The table lists the volume per atom and density of 11 crystals of space group Pmmm, calculated with LDA in Quantum ESPRESSO. The mean atomic masses listed are formula-based values, not calculation results.

```
crystal,volume per atom (Å³),mean atomic mass (u),density (g/cm³)
MgScB4,9.38,19,3.319
Sc3GaN4,10.50,33,5.152
LiLaVAs2,18.45,69,6.239
La2Co3Cu3,14.51,81,9.231
Pd3PbS4,20.36,82,6.676
ZrWSi2,15.43,83,8.914
Fe2NiPt,11.76,91,12.902
Fe2Ni2Pd3Ir,12.51,93,12.290
Pd3PbSe4,23.35,105,7.487
Pd3PbTe4,28.72,130,7.493
LiCdAu2Pt4,15.19,162,17.674
```

The density of LiCdAu2Pt4, 17.674 g/cm³, is the maximum of the set. The minimum, 3.319 g/cm³, belongs to MgScB4. In most cases the density is higher where the mean atomic mass is higher. Pd3PbSe4 deviates from this trend: its mean atomic mass (105 u) exceeds that of La2Co3Cu3 (81 u), yet its density (7.487 g/cm³) is lower than that of La2Co3Cu3 (9.231 g/cm³). The volume per atom of Pd3PbSe4 (23.35 Å³) exceeds that of La2Co3Cu3 (14.51 Å³). Because density is mean atomic mass over volume per atom, this is why Pd3PbSe4 is less dense although its atoms are heavier. Moving down the group, the density grows without interruption (Pd3PbS4 6.676 g/cm³, Pd3PbSe4 7.487 g/cm³, Pd3PbTe4 7.493 g/cm³).